Crystals that contain zinc: calculated formation energy, density of states near the Fermi level and mean nearest-neighbour distance

I ran PBEsol calculations in GPAW for 9 crystals that contain zinc, and the table below gives the formation energy, density of states near the Fermi level and mean nearest-neighbour distance that came out of them. The mean atomic mass in the table is not a result of the calculations but follows directly from the formula.

```
crystal      structure  formation energy (eV/atom)  mean atomic mass (u)  DOS within 0.2 eV of the Fermi level (states/eV per atom)  mean nearest-neighbour distance (Å)
ZnSnO2            C2/m                     -1.1133                    54                                                        0.1                                2.102
TiTaZnPt          P4mm                     -0.3192                   122                                                        1.0                                2.733
CaZnAg            C2/m                     -0.2902                    71                                                        0.6                                2.779
SrZn5           P6/mmm                     -0.1996                    69                                                        0.4                                2.697
ZnCo2Ge        Heusler                     -0.1959                    64                                                        0.7                                2.454
MgZn2             C2/c                     -0.0249                    52                                                        0.3                                2.718
Zn3Sn       Cu3Au type                      0.1319                    79                                                        0.4                                2.906
ZnHgAs    half-Heusler                      0.2124                   114                                                        0.6                                2.773
Zn2HgPb          F-43m                      0.2432                   135                                                        0.4                                3.025
```

The mean nearest-neighbour distance and the mean atomic mass broadly go together here, so that a larger mean nearest-neighbour distance usually comes with a higher mean atomic mass. Not every pair fits, though. CaZnAg has a mean nearest-neighbour distance of 2.779 Å and TiTaZnPt one of 2.733 Å, so CaZnAg is the one with the larger mean nearest-neighbour distance, and still its mean atomic mass of 71 u is lower than the 122 u of TiTaZnPt. A similar mean nearest-neighbour distance does not guarantee a similar mean atomic mass: TiTaZnPt and MgZn2 have mean nearest-neighbour distances of 2.733 Å and 2.718 Å but mean atomic masses of 122 u and 52 u.